Crystals that contain oxygen and their band gaps

For 10 crystals that contain oxygen, the table gives band gaps. The values come from revPBE+D3 calculations run in GPAW 26.7.0. Geometries come from a prior relaxation with PBE. Unlike the other columns, the mean atomic mass needs no calculation beyond the formula.

<table>
<tr><th>crystal</th><th>structure</th><th>band gap (eV)</th><th>mean atomic mass (u)</th></tr>
<tr><td>GeSnO4</td><td>Cmmm</td><td>0.687</td><td>42.56</td></tr>
<tr><td>In2O3</td><td>C2/m</td><td>0.839</td><td>55.53</td></tr>
<tr><td>ZnIn4CdO8</td><td>F-43m</td><td>1.085</td><td>54.65</td></tr>
<tr><td>ZnIn2O4</td><td>spinel</td><td>1.258</td><td>51.29</td></tr>
<tr><td>MgZn2O3</td><td>P3m1</td><td>1.319</td><td>33.84</td></tr>
<tr><td>Ga2O3</td><td>C2/m</td><td>2.061</td><td>37.49</td></tr>
<tr><td>Mg3ZnO4</td><td>Pm-3m</td><td>2.212</td><td>25.29</td></tr>
<tr><td>SiGeO4</td><td>P2_1/c</td><td>2.481</td><td>27.45</td></tr>
<tr><td>Mg3ZnO4</td><td>P4/mmm</td><td>2.546</td><td>25.29</td></tr>
<tr><td>Mg3ZnO4</td><td>Cmmm</td><td>3.269</td><td>25.29</td></tr>
</table>

Crystals with a larger band gap mostly have a lower mean atomic mass. Compare ZnIn4CdO8 with GeSnO4. ZnIn4CdO8 has the larger band gap, 1.085 eV against 0.687 eV, and still its mean atomic mass of 54.65 u is higher than the 42.56 u of GeSnO4.

Split by whether they contain indium, the crystals differ in mean band gap: 1.061 eV for those 3, 2.082 eV for the others. The band gap is largest for Mg3ZnO4 (Cmmm) and smallest for GeSnO4, at 3.269 eV and 0.687 eV respectively.